We tabulate the maximum zone-centre phonon frequency without LO shift, minimum optical phonon frequency, bulk modulus and Debye temperature for 8 crystals that contain nitrogen. Every entry was calculated. The method is MACE-MPA-0, and the program is MACE 0.3.16.

| crystal | max. phonon at Γ, no LO shift (cm⁻¹) | min. optical phonon at Γ (cm⁻¹) | bulk modulus (GPa) | elastic Debye temperature (K) |
|---|---|---|---|---|
| Hf5SnN8 (R-3m) | 683.4 | 26.9 | 175.6 | 378 |
| SiGe5N8 (I-4) | 830.8 | 150.3 | 187.4 | 629 |
| Zr2Hf2N3 (R3m) | 532.1 | 72.0 | 215.3 | 416 |
| CrWN (P4/nmm) | 456.1 | 54.7 | 235.9 | 363 |
| HfCr2WN4 (P3m1) | 535.6 | 42.5 | 261.6 | 488 |
| HfNbN2 (P4/mmm) | 449.1 | 28.3 | 293.6 | 436 |
| Hf3Nb5N8 (Fmm2) | 618.6 | 96.2 | 326.4 | 597 |
| CrWMoN3 (P3m1) | 556.5 | 118.2 | 381.3 | 617 |

Crystals with a higher Debye temperature mostly have a higher minimum optical phonon frequency as well. This is a tendency, not a strict rule. Compare HfCr2WN4 with Zr2Hf2N3. The Debye temperature is higher for HfCr2WN4, at 488 K against 416 K. The minimum optical phonon frequency of HfCr2WN4, 42.5 cm⁻¹, is nevertheless lower than that of Zr2Hf2N3, 72.0 cm⁻¹.